The table below lists the density of states near the Fermi level and defect formation energy of 11 point defects in crystals that contain tantalum, all calculated with PBEsol in Quantum ESPRESSO.

```
crystal   crystal structure                                                                       defect  DOS within 0.4 eV of the Fermi level (states/eV per atom)  defect formation energy (eV)
TaNbS2F4             P4/mmm                                          Nb-on-Ta antisite, cell of 32 atoms                                                       0.46                        -0.208
TaNbC                  P3m1                                          Ta-on-Nb antisite, cell of 27 atoms                                                       0.36                        -0.153
TaMnB4                  R3m  Ta-on-Mn antisite, +1% biaxial strain in the (0001) plane, cell of 24 atoms                                                       0.33                        -0.122
TaNbC2                P-6m2                                          Ta-on-Nb antisite, cell of 36 atoms                                                       0.74                        -0.098
TaNbVC3                C2/m                     C vacancy (next to 2 Nb, 1 Ta and 3 V), cell of 23 atoms                                                       0.41                        -0.097
TaN               NiAs type                                                 Ta vacancy, cell of 35 atoms                                                       0.31                         0.493
TaNb2CN2               Immm                                                 Nb vacancy, cell of 29 atoms                                                       0.36                         1.464
TiTaSi4                Amm2                                                 Ti vacancy, cell of 29 atoms                                                       0.32                         2.055
TaSnS2             P6_3/mmc                                                  S vacancy, cell of 31 atoms                                                       0.33                         3.658
TaC                  I4/mmm    N interstitial, −1.6% biaxial strain in the (001) plane, cell of 33 atoms                                                       0.28                         4.439
Ti2Ta3C5               C2/m                                   Ta vacancy (site 1 of 2), cell of 29 atoms                                                       0.25                         6.258
```

Of the crystals in the table, the Ta-on-Nb antisite in TaNbC2 has the highest density of states near the Fermi level, at 0.74 states/eV per atom, and the Ta vacancy in Ti2Ta3C5 has the lowest, at 0.25 states/eV per atom. The defect formation energy and the density of states near the Fermi level tend to move in opposite directions in this table, although not without exception. Compare the S vacancy in TaSnS2 with the Ta vacancy in TaN. Although the S vacancy in TaSnS2 has the higher defect formation energy of the two (3.658 eV and 0.493 eV), its density of states near the Fermi level of 0.33 states/eV per atom is higher than the 0.31 states/eV per atom of the Ta vacancy in TaN. The same thing happens with the Ta-on-Nb antisite in TaNbC2 and the Ta-on-Nb antisite in TaNbC. Although the Ta-on-Nb antisite in TaNbC2 has a higher defect formation energy than the Ta-on-Nb antisite in TaNbC (-0.098 eV versus -0.153 eV), its density of states near the Fermi level is higher (0.74 states/eV per atom versus 0.36 states/eV per atom).

All defects here are neutral. Their energies refer to atoms exchanged with the pure elements.